## The change in volume per atom, maximum atomic spin moment, substitution energy and distance to the site's neighbours of iron-doped crystals

The following table gives the calculated change in volume per atom, maximum atomic spin moment, substitution energy and distance to the site's neighbours of 9 iron-doped crystals. The calculations were carried out with PBE in GPAW.

```
crystal   crystal structure                      defect  change in volume (%)  max. spin moment of an atom (μB)  substitution energy (eV)  mean distance to neighbours (Å)
GaF3                   R-3c  Fe-doped, cell of 32 atoms                  1.39                              4.16                      1.78                            1.960
TaSiC2               P6_3mc  Fe-doped, cell of 32 atoms                  0.18                              2.41                      1.23                            2.043
VB2                  P6/mmm  Fe-doped, cell of 24 atoms                 -0.22                              1.85                      2.26                            2.298
SiGe                  P-6m2  Fe-doped, cell of 36 atoms                 -0.23                              1.95                      2.03                            2.344
LiPd2Sn             Heusler  Fe-doped, cell of 32 atoms                 -0.62                              2.14                      1.60                            2.709
MnSe                   R-3m  Fe-doped, cell of 28 atoms                 -0.73                              4.05                      0.94                            2.651
MnS                    R-3m  Fe-doped, cell of 28 atoms                 -0.92                              4.03                      0.93                            2.523
MgZnSe2               P-4m2  Fe-doped, cell of 32 atoms                 -0.96                              3.17                      2.57                            2.470
CaAl2Si2              P-3m1  Fe-doped, cell of 30 atoms                 -1.00                              2.45                      0.79                            2.414
```

Of all entries, the change in volume per atom of Fe-doped GaF3 is the largest, with 1.39 %. The change in volume per atom of Fe-doped CaAl2Si2 is the smallest, with -1.00 %. As a rule, though not without exceptions, the crystals with the larger distances to the site's neighbours are those with the smaller changes in volume per atom. The tendency does not hold for Fe-doped LiPd2Sn and Fe-doped CaAl2Si2. Here Fe-doped LiPd2Sn has the larger distance to the site's neighbours (2.709 Å, against 2.414 Å for Fe-doped CaAl2Si2), but its change in volume per atom, -0.62 %, is larger than the -1.00 % found for Fe-doped CaAl2Si2. Energies are given for neutral defects. The pure elements serve as the reservoirs with which atoms are exchanged.